# Crystals of three elements, reflectance at 589 nm and median optical transition energy from calculation

The table lists the reflectance at 589 nm and median optical transition energy of 11 crystals of three elements, calculated with r2SCAN (shifted to the HSE03 gap) in VASP.

| crystal | reflectance at 589 nm (%) | median optical transition energy (eV) |
|---|---|---|
| MoSiGe (P3_212) | 55.9 | 3.1 |
| Mo3Si4Ge2 (C2) | 55.9 | 3.3 |
| GaIn3S6 (P1) | 18.7 | 6.6 |
| Al7InN8 (P-3m1) | 15.0 | 10.0 |
| Ga3InS6 (P1) | 18.5 | 6.8 |
| Mo3SiGe5 (C2) | 55.2 | 2.6 |
| CaAg2S2 (P-3m1) | 21.2 | 6.2 |
| AlAgSe2 (I-42d) | 20.6 | 6.3 |
| GaInS3 (Cc) | 18.4 | 6.7 |
| CdCN2 (R-3m) | 12.0 | 8.2 |
| ZnCN2 (R-3m) | 13.6 | 8.2 |

- The median optical transition energy of Al7InN8, 10.0 eV, is the maximum of the set. The minimum, 2.6 eV, belongs to Mo3SiGe5.
- In most cases the median optical transition energy is lower where the reflectance at 589 nm is higher.
- Mo3Si4Ge2 deviates from this trend: its reflectance at 589 nm (55.9 %) exceeds that of Mo3SiGe5 (55.2 %), yet its median optical transition energy (3.3 eV) is higher than that of Mo3SiGe5 (2.6 eV).
- Averaged over the 3 crystals that contain germanium, the median optical transition energy is 3.0 eV. The other crystals average 7.4 eV.